Calculated defect formation energy, density of states near the Fermi level and maximum shift of a host atom of point defects in crystals that contain tungsten

For 6 point defects in crystals that contain tungsten, the table gives defect formation energy, density of states near the Fermi level and maximum shift of a host atom. The values come from r2SCAN calculations that I run in the unnamed code.

```
crystal,crystal structure,defect,defect formation energy (eV),DOS within 0.4 eV of the Fermi level (states/eV per atom),max. shift of a host atom (Å)
TiW2CN2,P-6m2,"N-on-C antisite, cell of 24 atoms",-0.2,0.2,0.0
Ta3WMo2,Amm2,"W-on-Ta antisite (next to 4 Mo, 6 Ta and 4 W), cell of 24 atoms",0.0,0.6,0.0
W4Si5Ge3,Amm2,"W vacancy (next to 1 Ge and 9 Si), cell of 23 atoms",3.4,0.2,0.1
TaWN2,Pmm2,"H interstitial, cell of 25 atoms",1.6,0.4,0.1
Nb2WSi3C6,P3m1,"C vacancy (site 5 of 6), cell of 47 atoms",1.0,0.3,0.3
IrWO5,Amm2,"O vacancy (next to 2 W), cell of 27 atoms",5.0,0.3,0.5
```

As a rule, though not a strict one, a crystal with a larger maximum shift of a host atom also has a higher defect formation energy. The C vacancy in Nb2WSi3C6 and the W vacancy in W4Si5Ge3 go against this: the C vacancy in Nb2WSi3C6 has the larger maximum shift of a host atom (0.3 Å against 0.1 Å), yet its defect formation energy is lower, 1.0 eV against 3.4 eV. The O vacancy in IrWO5 has the highest defect formation energy in the table, 5.0 eV, and the N-on-C antisite in TiW2CN2 the lowest, −0.2 eV.

The defects are neutral, and their energies refer to atoms exchanged with the pure elements.